Below, 7 crystals that contain caesium are listed together with their band gaps, which were obtained from PBE calculations in ABINIT. The crystal structures had been relaxed with r2SCAN before these calculations were made. The values of mean atomic mass were obtained from the formula, not from the calculations.

| crystal | mean atomic mass (u) | band gap (eV) |
|---|---|---|
| CsGeI3 (cubic perovskite) | 117.2 | 0.56 |
| CsSnI3 (cubic perovskite) | 126.5 | 0.38 |
| Cs2O (R-3m) | 93.9 | 0.97 |
| CsAlSiO4 (P6_3) | 36.0 | 4.84 |
| CsPbI3 (cubic perovskite) | 144.2 | 1.42 |
| Cs4ZnAsP (R3m) | 100.4 | 0.79 |
| CsAlTeS (Pmm2) | 79.9 | 0.00 |

The smallest band gap was calculated for CsAlTeS and the largest for CsAlSiO4, with values of 0.00 eV and 4.84 eV respectively. Across these crystals, the band gap gives no clear indication of the mean atomic mass. The band gap does not change in one direction along the series CsGeI3 0.56 eV, CsSnI3 0.38 eV, CsPbI3 1.42 eV, in which a single element is replaced by the next one down its group.